This entry gives the calculated mean nearest-neighbour distance and effective hole mass for 13 crystals of four elements, obtained with r2SCAN in VASP.

| crystal | structure | mean nearest-neighbour distance (Å) | hole mass (mₑ) |
|---|---|---|---|
| Cs2PtH3F3 | Fmm2 | 2.0717 | 3.2 |
| ZrSi2GeO8 | Pm | 1.8347 | 1.7 |
| TaNbAl2O8 | Immm | 1.9376 | 1.6 |
| TaNbAl2O8 | Pnc2 | 1.8846 | 1.5 |
| BaSn2PbO6 | Amm2 | 2.1690 | 1.4 |
| Y2Al3BN6 | Cm | 1.8449 | 1.1 |
| Cs3P2BrCl8 | C2/m | 2.6268 | 1.0 |
| BaTiPbO4 | I4mm | 2.1574 | 0.8 |
| YSc2In2N5 | R3m | 2.3092 | 0.4 |
| ZnPbTeSe | P3m1 | 2.6447 | 0.4 |
| AlGa3In2P6 | Cm | 2.4043 | 0.2 |
| ZnGaInTe4 | I-4 | 2.6750 | 0.2 |
| AlGa3SbAs3 | Pmm2 | 2.4803 | 0.1 |

No crystal here exceeds ZnGaInTe4 in mean nearest-neighbour distance (2.6750 Å), and none falls below ZrSi2GeO8 (1.8347 Å). In most pairs of crystals, the one with the larger effective hole mass has the smaller mean nearest-neighbour distance. Cs2PtH3F3 runs against this trend. Its effective hole mass is larger than that of Y2Al3BN6 (3.2 mₑ against 1.1 mₑ), yet its mean nearest-neighbour distance is larger (2.0717 Å against 1.8449 Å).